### Calculated minimum direct gaps of crystals that contain hafnium

For 8 crystals that contain hafnium we ran r2SCANh calculations in VASP. The table shows the resulting minimum direct gaps. The crystal structures had been relaxed with PBEsol before these calculations. We list the mean atomic mass for reference. It is obtained from the formula alone.

```
crystal            structure  minimum direct gap (eV)  mean atomic mass (u)
HfNiSn          half-Heusler                     1.76                118.63
HfPbO3      cubic perovskite                     3.57                 86.74
Sr2HfTiO6               P4/m                     4.01                 49.76
Sr2HfPbO6               P4/m                     2.97                 65.69
ZrHf2TiO8              P-42m                     4.84                 52.01
HfSnO4                 P-4m2                     3.53                 60.20
HfCoBi          half-Heusler                     2.29                148.80
ZrHfPb2Se6                Cm                     2.21                115.79
```

The minimum direct gap ranges from 1.76 eV for HfNiSn up to 4.84 eV for ZrHf2TiO8. Crystals with a larger minimum direct gap tend to have a lower mean atomic mass, though not in every case. Compare HfPbO3 with Sr2HfPbO6: HfPbO3 has a larger minimum direct gap (3.57 eV versus 2.97 eV), and still its mean atomic mass of 86.74 u is higher than the 65.69 u of Sr2HfPbO6. Averaged over the 5 crystals that contain oxygen, the minimum direct gap is 3.78 eV, compared with 2.09 eV for the rest.

A calculated crystal is not always one that can be made. Some of the crystals here exist only on paper, and calculations like these cannot settle the question.